Elemental crystals: density of states near the Fermi level and Fermi velocity

The table below lists the density of states near the Fermi level and Fermi velocity of 7 elemental crystals, all calculated with RPBE in SIESTA. These runs used structures relaxed previously with PBE.

\begin{tabular}{lrrr}
\hline
crystal & structure & DOS within 0.2 eV of the Fermi level (states/eV per atom) & mean Fermi velocity (×10⁵ m/s) \\
\hline
Si & I4\_1/amd & 0.357 & 12.73 \\
Ge & I4\_1/amd & 0.399 & 13.39 \\
Sn & I4\_1/amd & 0.490 & 12.60 \\
In & I4\_1/amd & 0.562 & 12.64 \\
Ru & hcp & 0.818 & 6.68 \\
Fe & bcc & 0.950 & 3.87 \\
Pt & hcp & 1.971 & 3.60 \\
\hline
\end{tabular}

Where the density of states near the Fermi level is higher, the Fermi velocity is mostly lower, though not in every case. Compare Ge and Si. Although Ge has the higher density of states near the Fermi level (0.399 states/eV per atom, with 0.357 states/eV per atom for Si), its Fermi velocity is higher, at 13.39 ×10⁵ m/s against 12.73 ×10⁵ m/s. The Fermi velocity is highest for Ge (13.39 ×10⁵ m/s) and lowest for Pt (3.60 ×10⁵ m/s).